Computed effective electron mass and band gap for crystals of space group Amm2

The table that follows reports the effective electron mass and band gap of 10 crystals of space group Amm2, each calculated with mBJ in VASP 6.6.1. The crystal structures used here had been relaxed beforehand with a different method, PBEsol.

| crystal | electron mass (mₑ) | band gap (eV) |
|---|---|---|
| RbK2Ta3B2O12 | 0.73 | 4.070 |
| Mg3ZnSO3 | 0.37 | 3.015 |
| SrZr3Pb2O9 | 0.76 | 4.385 |
| SrTi2PbO6 | 0.92 | 2.804 |
| TaNbAg2O6 | 1.72 | 2.339 |
| Ba2SrTi3O9 | 0.91 | 2.957 |
| Mg3ZnS3O | 0.38 | 3.745 |
| SrTi2SnO6 | 1.00 | 1.895 |
| Na2CuAuO4 | 1.74 | 1.585 |
| BaSrZr2O6 | 0.71 | 4.282 |

The band gap ranges from 1.585 eV for Na2CuAuO4 up to 4.385 eV for SrZr3Pb2O9. Crystals with a larger band gap tend to have a smaller effective electron mass. An exception is SrZr3Pb2O9: its band gap is larger than that of Mg3ZnSO3 (4.385 eV against 3.015 eV), yet its effective electron mass is larger (0.76 mₑ against 0.37 mₑ).